The following table gives calculated values for the change in volume per atom and distance to the site's neighbours of 13 point defects in crystals that contain indium. All values come from PBE calculations performed in Quantum ESPRESSO 7.5.

| crystal | crystal structure | defect | change in volume (%) | mean distance to neighbours (Å) |
|---|---|---|---|---|
| Al2InN3 | Cmc2_1 | 16.7% C | 2.88 | 1.9957 |
| AlGaIn2O6 | P-6m2 | Sn-doped, cell of 30 atoms | 1.36 | 2.1383 |
| AlGa2InO6 | R3 | Zn-doped, cell of 40 atoms | -1.05 | 2.1658 |
| Sc2InN3 | C2/m | 16.7% C | 1.96 | 2.3173 |
| Y2ScInN4 | Pmmm | C-doped, cell of 32 atoms | 0.74 | 2.3969 |
| Ga2InAs2P | P3m1 | 25% Si | -0.68 | 2.4239 |
| Al2GaInP4 | Pm | 25% Ge | 3.41 | 2.5203 |
| InAlSb2 | R3m | Sn-doped, cell of 28 atoms | -0.04 | 2.7294 |
| Sr2GaIn2Pb | P3m1 | Au-doped, cell of 24 atoms | -3.65 | 2.8952 |
| Zr3HfIn6Au6 | I-42m | 16.7% Sn | 0.20 | 3.1139 |
| InAu | P4/mmm | Hg-doped, cell of 32 atoms | 1.32 | 3.1347 |
| Ga2In3Te3Se2 | C2/m | 25% Br | 3.15 | 3.1867 |
| TaInSe2 | P-6m2 | 25% Ga | -1.26 | 3.3307 |

At the upper end of the range of changes in volume per atom stands Al2GaInP4 with 25% Ge with 3.41 %, and at the lower end Au-doped Sr2GaIn2Pb with -3.65 %. Within this set, the distance to the site's neighbours does not follow the change in volume per atom in any recognizable way.